## Crystals that contain nitrogen: elastic constant C12 and elastic constant C33

For 8 crystals that contain nitrogen, the table gives the elastic constant C12 and elastic constant C33 that UPET yields at the PET-OMAD-S level.

```
crystal	C12 (GPa)	C33 (GPa)
TiTaN2 (P-6)	204	594.1
MoN (WC type)	194	567.8
Nb5C2N3 (R-3m)	177	405.2
AlWN (P4/nmm)	176	264.4
TiMoCN (P3m1)	147	639.9
NbAlN (P4/nmm)	132	178.0
GaInSb2N4 (R3m)	126	81.9
GaIn2As2N (P3m1)	96	145.0
```

Of all entries, TiMoCN has the highest elastic constant C33, at 639.9 GPa, and GaInSb2N4 has the lowest, at 81.9 GPa. Where the elastic constant C33 is higher, the elastic constant C12 is usually higher too. TiMoCN and MoN run against this tendency: TiMoCN has the higher elastic constant C33 of the two (639.9 GPa against 567.8 GPa), yet its elastic constant C12, 147 GPa, is lower than that of MoN, 194 GPa.